# Crystals that contain sulfur: band gaps

For 14 crystals that contain sulfur I ran mBJ calculations in VASP 6.6.1. The table gives the resulting band gaps. The structures were relaxed beforehand with PBE. The mean atomic mass is not computed. I derived it from the formula.

| crystal | structure | band gap (eV) | mean atomic mass (u) |
|---|---|---|---|
| SnPb3S4 | Cmmm | 0.653 | 108.6 |
| MgS | rock salt | 3.972 | 28.2 |
| InAgS2 | I-42d | 1.384 | 71.7 |
| Mg2Zn5SeS6 | R3m | 3.295 | 46.2 |
| GeBi2Te3S | Imm2 | 0.239 | 129.3 |
| Zn2SeS | P3m1 | 2.765 | 60.4 |
| RbHf2AlS6 | P4/mmm | 1.197 | 66.2 |
| Zn4CdTe4S | Imm2 | 2.098 | 91.6 |
| ScGaS3 | R3c | 2.209 | 42.2 |
| Pb4TeSeS2 | P2/m | 0.908 | 137.4 |
| Ag3SI | R32 | 1.320 | 96.5 |
| SnPb3Se2S2 | Cmmm | 0.576 | 120.3 |
| Ga2Ag2SeS3 | C2 | 1.902 | 66.3 |
| AlGaCu2S4 | I-4 | 1.711 | 44.0 |

Where the mean atomic mass is higher, the band gap is mostly smaller. One exception: Zn4CdTe4S has a higher mean atomic mass than RbHf2AlS6, 91.6 u against 66.2 u, but its band gap is larger, 2.098 eV against 1.197 eV. I also find Mg2Zn5SeS6 and ScGaS3 out of line. With 46.2 u for Mg2Zn5SeS6 and 42.2 u for ScGaS3, Mg2Zn5SeS6 has the higher mean atomic mass. Its band gap, 3.295 eV, is still larger than that of ScGaS3, 2.209 eV. Of all entries, MgS has the largest band gap (3.972 eV) and GeBi2Te3S the smallest (0.239 eV). The 3 crystals that contain lead have a mean band gap of 0.712 eV. The others average 2.008 eV.